# Films that contain gallium, electron affinity and minimum direct gap

This page lists the electron affinity and minimum direct gap of 11 films that contain gallium. I calculated all values with PBEsol in GPAW. Structure relaxation was done earlier with PBE, and I kept those structures here.

| crystal | crystal structure | film | electron affinity (eV) | minimum direct gap (eV) |
|---|---|---|---|---|
| GaAlN2(100) | Pmn2_1 | 9.5 Å | 3.6 | 2.3 |
| AlGaInP3(11-20) | P3m1 | 4.0 Å | 3.6 | 2.1 |
| Al4GaAs5(100) | Imm2 | 4.1 Å | 3.7 | 1.9 |
| Ga2SbP(100) | Pmn2_1 | 8.3 Å | 3.9 | 1.6 |
| GaAlP2(11-20) | P3m1 | 5.8 Å | 4.5 | 1.4 |
| Al5GaAs6(10-10) | P31m | 6.1 Å | 4.6 | 1.3 |
| AlGa2SbP2(11-20) | P3m1 | 8.1 Å | 4.1 | 1.2 |
| Al4GaP5(100) | I-4 | 17.4 Å | 4.6 | 1.1 |
| GaAlSb2(11-20) | P3m1 | 6.6 Å | 4.6 | 0.9 |
| AlGaCu2O4(11-20) | P-3m1 | 4.4 Å | 3.9 | 0.8 |
| AlGa2P3(11-20) | P3m1 | 5.8 Å | 5.1 | 0.6 |

Of all entries, GaAlN2(100) has the largest minimum direct gap, at 2.3 eV, and AlGa2P3(11-20) has the smallest, at 0.6 eV. Sorting by minimum direct gap puts the crystals roughly, but not exactly, in order of falling electron affinity. Al5GaAs6(10-10) does not fit the trend. Compared with AlGaCu2O4(11-20), its minimum direct gap is larger (1.3 eV against 0.8 eV), while its electron affinity is larger (4.6 eV against 3.9 eV).